The following table covers 13 crystals of space group I-4m2 that contain oxygen. The formation energy and band gap given there were calculated in SIESTA with PBEsol.

```
crystal    formation energy (eV/atom)  band gap (eV)
Li2FeCuO4                      -1.456          0.000
Hf2TiNbO8                      -3.299          0.000
Li2NiCuO4                      -1.274          0.000
LaNb2CuO7                      -2.659          0.000
LaNb2InO7                      -2.741          0.236
NbFeO4                         -2.164          0.661
LaNb2AgO7                      -2.651          0.858
FeSbO4                         -1.238          0.960
TaFeO4                         -2.294          1.073
SrCu4PbO4                      -1.053          1.325
LiLaNb2O7                      -2.968          1.475
LaNbSi2O8                      -2.853          2.318
ZrHf2SiO8                      -3.353          4.080
```

Across these crystals, the band gap and the formation energy vary without any clear relation to each other.